**Crystals that contain europium: formation energy, net spin moment per atom and volume per atom**

For 13 crystals that contain europium, formation energy, net spin moment per atom and volume per atom were calculated with PBE+U, using VASP 6.6.1. The mean atomic mass follows directly from the composition and was not calculated.

```
crystal	structure	formation energy (eV/atom)	mean atomic mass (u)	net moment per atom (μB)	volume per atom (Å³)
Eu4Cl6O	P6_3mc	-2.951	76.05	2.54	26.11
EuHgGe	Imm2	-0.459	141.73	2.38	25.82
EuInRh	Pnma	-0.503	123.23	2.35	23.70
EuB2C	Pbam	-0.208	46.40	1.75	12.06
EuOsC2	Cmcm	0.118	91.55	1.75	15.74
EuRh2Sn4	Cmcm	-0.550	118.95	1.01	22.88
SrEu2C18	P4/mmm	1.666	28.94	0.67	12.89
EuRh6Pb6	Cmcm	-0.138	154.82	0.54	20.56
EuAuSn2	Cmcm	-0.554	146.59	0.00	27.31
EuMn4Al8	I4/mmm	-0.253	45.20	0.00	15.61
Na5EuNbAs4	Cc	-0.619	59.95	0.00	27.22
LiEuPdSi2	P4/nmm	-0.477	64.30	0.00	19.45
EuInAg5	Pnma	-0.203	115.16	0.00	21.83
```

Here the mean atomic mass says little about the net spin moment per atom.